## Crystals of space group Cm, band gaps

For 8 crystals of space group Cm I computed the band gaps using HSE06@PBE as implemented in GPAW 26.7.0. The values are collected below. The geometries come from an earlier relaxation with PBE. The mean atomic mass is not a result of the calculations. It follows directly from the formula.

| crystal | band gap (eV) | mean atomic mass (u) |
|---|---|---|
| GaInBP3 | 0.94 | 48.05 |
| Cd2SeS | 1.53 | 83.96 |
| Ga3In2P5 | 1.73 | 59.37 |
| Mg2Cd2TeSe3 | 1.73 | 79.74 |
| Al5GaAs6 | 1.77 | 54.51 |
| MgZn6CdO8 | 2.41 | 41.06 |
| Al5GaP6 | 2.56 | 32.54 |
| Al5GaN6 | 4.89 | 24.06 |

The band gap ranges from 0.94 eV for GaInBP3 to 4.89 eV for Al5GaN6. Where the mean atomic mass is higher, the band gap tends to be smaller, with some exceptions. An exception I find is Mg2Cd2TeSe3, whose mean atomic mass (79.74 u) is higher than that of GaInBP3 (48.05 u) while its band gap (1.73 eV) is larger than that of GaInBP3 (0.94 eV).